## Shear modulus, bulk modulus and mean nearest-neighbour distance for crystals of two elements

The table below covers 13 crystals of two elements. For each one it gives the shear modulus, bulk modulus and mean nearest-neighbour distance as I computed them with MACE-MPA-0 in MACE.

```
crystal   structure  shear modulus (GPa)  bulk modulus (GPa)  mean nearest-neighbour distance (Å)
BiSb         P2_1/m                 10.5                  31                                 3.00
LiMg      CsCl type                 15.2                  24                                 2.98
ScGa3    Cu3Au type                 43.2                  84                                 2.92
TiNb2     CdI2 type                 24.5                 140                                 2.82
PtMo3    Cu3Au type                 80.3                 276                                 2.81
NbRu3    Cu3Au type                 98.3                 248                                 2.77
CoPd8        I4/mmm                 56.0                 153                                 2.73
CuRu           P3m1                 83.0                 201                                 2.61
TaGe       P6_3/mmc                 15.9                 115                                 2.53
Co2Rh     CdI2 type                119.2                 225                                 2.51
CoCu         P4/mmm                 69.8                 163                                 2.48
TaC       NiAs type                162.2                 353                                 2.28
AlN            Pa-3                114.8                 173                                 1.84
```

The mean nearest-neighbour distance ranges from 1.84 Å for AlN up to 3.00 Å for BiSb. The shear modulus and the mean nearest-neighbour distance run against each other fairly well: a higher shear modulus mostly means a smaller mean nearest-neighbour distance, with some exceptions. I'd point to PtMo3 and TaGe as one exception. The shear modulus is 80.3 GPa for PtMo3 and 15.9 GPa for TaGe, while the mean nearest-neighbour distance is 2.81 Å for PtMo3 and 2.53 Å for TaGe, so the mean nearest-neighbour distance of PtMo3 is larger despite its higher shear modulus. NbRu3 and CoCu break the trend as well. NbRu3 has the higher shear modulus of the two (98.3 GPa vs. 69.8 GPa), but its mean nearest-neighbour distance of 2.77 Å is larger than the 2.48 Å I get for CoCu.